## Calculated band gaps of crystals of space group I-42d

The table below lists the band gaps of 11 crystals of space group I-42d, as calculated with optB86b-vdW in VASP. The structures used here had previously been relaxed with r2SCAN. The mean atomic mass was determined from the chemical formula and not from the calculations.

| crystal | mean atomic mass (u) | band gap (eV) |
|---|---|---|
| InAuTe2 | 141.75 | 0.000 |
| ZnSnSb2 | 106.90 | 0.000 |
| CdSnAs2 | 95.24 | 0.000 |
| InAgSe2 | 95.16 | 0.000 |
| LiInTe2 | 94.24 | 1.421 |
| ZnSnAs2 | 83.48 | 0.000 |
| NaInSe2 | 73.94 | 1.413 |
| InAgS2 | 71.70 | 0.358 |
| AlCuSe2 | 62.12 | 1.024 |
| ZnSnP2 | 61.51 | 0.785 |
| NaInO2 | 42.45 | 1.452 |

The table showed a tendency for the mean atomic mass to be lower in crystals where the band gap was larger. One exception was LiInTe2, whose band gap of 1.421 eV was larger than the 0.358 eV of InAgS2, while its mean atomic mass, 94.24 u, was higher than that of InAgS2, 71.70 u.